# Results for crystals of three elements: mean nearest-neighbour distance and density

Below are the calculated mean nearest-neighbour distance and density of 15 crystals of three elements. The calculations used PBE as implemented in CP2K. The mean atomic mass depends only on the formula of a crystal and is therefore not part of the calculated results.

| crystal | mean atomic mass (u) | mean nearest-neighbour distance (Å) | density (g/cm³) |
|---|---|---|---|
| TaNb2W4 (Fmm2) | 157.45 | 2.750 | 15.50 |
| Pt4Si3Ge (R3m) | 117.15 | 2.521 | 12.47 |
| Ta2CrC3 (Immm) | 74.99 | 2.167 | 11.85 |
| AgAu2Sb2 (I4/mmm) | 149.07 | 2.934 | 10.46 |
| Al5Cu4Ir3 (Cmm2) | 80.48 | 2.439 | 9.52 |
| LaIrGe3 (I4mm) | 109.80 | 2.618 | 8.81 |
| YRu2Si2 (I4/mmm) | 69.44 | 2.541 | 6.88 |
| LaNiSi (I4_1md) | 75.23 | 2.613 | 6.03 |
| ZnGeO3 (R-3) | 37.20 | 1.930 | 5.92 |
| Y3GaO6 (R3) | 43.24 | 2.119 | 5.34 |
| Sn2TeS (Pm) | 99.27 | 2.757 | 5.28 |
| NbAlO4 (I-4m2) | 30.65 | 1.945 | 4.31 |
| FeBO3 (R-3c) | 22.93 | 1.526 | 4.06 |
| TiNbS4 (Pmn2_1) | 44.84 | 2.414 | 3.80 |
| Al2GaP3 (Imm2) | 36.10 | 2.384 | 2.86 |

There is a general tendency for a larger mean nearest-neighbour distance to go with a higher mean atomic mass. The comparison of YRu2Si2 with Al5Cu4Ir3 runs against the tendency: the mean nearest-neighbour distance of YRu2Si2 is larger (2.541 Å against 2.439 Å), whereas its mean atomic mass is lower (69.44 u against 80.48 u). TaNb2W4 and Sn2TeS have nearly the same mean nearest-neighbour distance (2.750 Å and 2.757 Å), yet their mean atomic masses differ clearly: 157.45 u and 99.27 u. The largest mean nearest-neighbour distance in the table belongs to AgAu2Sb2 (2.934 Å), the smallest to FeBO3 (1.526 Å).